For 6 crystals that contain aluminium we computed the volume per atom, static permittivity, electronic permittivity and effective electron mass at the r2SCAN level in the unnamed code. The results are given in the following table.

```
crystal      structure  volume per atom (Å³)  static relative permittivity  electronic relative permittivity  electron mass (mₑ)
NbAl2SbO8           Cm                  11.7                            12                              3.66                 0.6
Al3AsP2           P3m1                  21.3                            10                              7.60                 0.3
CaAlAsO         P6_3mc                  18.5                            12                              5.79                 0.3
MgZnAlCuTe4        I-4                  29.2                             9                              7.29                 0.2
Ca2AlAgS4        I-42m                  26.0                             7                              4.25                 0.3
Al2Ga4P3N3        C222                  15.1                            12                              7.82                 0.2
```

The volume per atom and the static permittivity mostly move in opposite directions here. A crystal with a larger volume per atom usually has a lower static permittivity. One exception is MgZnAlCuTe4 compared with Ca2AlAgS4: MgZnAlCuTe4 has the larger volume per atom of the two (29.2 Å³ against 26.0 Å³), yet its static permittivity is higher (9 against 7). For the volume per atom, the range runs from 11.7 Å³ for NbAl2SbO8 up to 29.2 Å³ for MgZnAlCuTe4.